This page gathers mean nearest-neighbour distance, longitudinal speed of sound, bulk modulus and shear modulus for 9 crystals that contain antimony. None of these numbers are measured. They come from MACE-MPA-0 calculations run in MACE.

```
crystal,structure,mean nearest-neighbour distance (Å),longitudinal speed of sound (km/s),bulk modulus (GPa),shear modulus (GPa)
AlInSbN,P3m1,2.174,4.12,60.19,21
Ga3InSb4,Pmm2,2.707,3.81,46.93,23
Nb2Cd3Sb4,P-43m,2.772,3.55,57.09,16
Ga6Bi5Sb,Pmm2,2.734,3.21,45.22,19
Li4VSbO6,C2,2.058,6.08,91.98,48
KSb2,cubic Laves,3.435,3.27,35.37,12
GaBi2SbTe6,Cm,2.914,2.14,21.08,7
Fe2SbSe,P-6m2,2.515,4.02,76.06,39
BaIn2SbP,P6_3mc,2.912,3.47,37.48,19
```

If you compare pairs of crystals, the one with the higher bulk modulus mostly also has the higher longitudinal speed of sound. Compare Nb2Cd3Sb4 with Ga3InSb4: Nb2Cd3Sb4 has a higher bulk modulus (57.09 GPa versus 46.93 GPa), and still its longitudinal speed of sound of 3.55 km/s is lower than the 3.81 km/s of Ga3InSb4. The highest longitudinal speed of sound in the table belongs to Li4VSbO6 (6.08 km/s). The lowest longitudinal speed of sound belongs to GaBi2SbTe6 (2.14 km/s). The 3 crystals that contain gallium have a mean longitudinal speed of sound of 3.05 km/s. For the others the mean is 4.08 km/s.